Computed longitudinal speed of sound, shear modulus, bulk modulus and mean nearest-neighbour distance of crystals that contain titanium

For 14 crystals that contain titanium, we calculated the longitudinal speed of sound, shear modulus, bulk modulus and mean nearest-neighbour distance with r2SCAN, using the unnamed code. The results are collected in the table.

| crystal | structure | longitudinal speed of sound (km/s) | shear modulus (GPa) | bulk modulus (GPa) | mean nearest-neighbour distance (Å) |
|---|---|---|---|---|---|
| TiPt3 | Cu3Au type | 4.891 | 119 | 259 | 2.772 |
| TiNbMoC2 | R3m | 7.743 | 140 | 240 | 2.131 |
| TiSnO4 | Cmmm | 8.037 | 109 | 221 | 1.981 |
| Ti3Co4Pt | R-3m | 5.730 | 71 | 216 | 2.407 |
| Ti3SiC2 | P6_3/mmc | 9.331 | 150 | 192 | 2.206 |
| Ti3Co4Ag | R-3m | 5.759 | 52 | 192 | 2.453 |
| TiAlNi2 | Heusler | 6.612 | 74 | 181 | 2.532 |
| Ti2CoW | P4/mmm | 5.321 | 71 | 177 | 2.651 |
| HfTiPC | P4/mmm | 6.608 | 124 | 176 | 2.358 |
| TiTaAlMo | P4mm | 5.550 | 80 | 168 | 2.750 |
| Ti4Ni3PtGe4 | P-43m | 5.997 | 85 | 161 | 2.457 |
| TiAl2Rh | P3m1 | 6.138 | 61 | 127 | 2.629 |
| TiGa2Ag | P-6m2 | 4.969 | 57 | 109 | 2.768 |
| TiAlAg | P3m1 | 5.254 | 45 | 109 | 2.823 |

The longitudinal speed of sound and the mean nearest-neighbour distance tend to move in opposite directions in this table, although not every pair of crystals follows the pattern. One exception is TiAlNi2, whose longitudinal speed of sound of 6.612 km/s is higher than the 5.730 km/s of Ti3Co4Pt, whilst its mean nearest-neighbour distance, 2.532 Å, is larger than 2.407 Å. The largest mean nearest-neighbour distance in the table belongs to TiAlAg and the smallest mean nearest-neighbour distance to TiSnO4.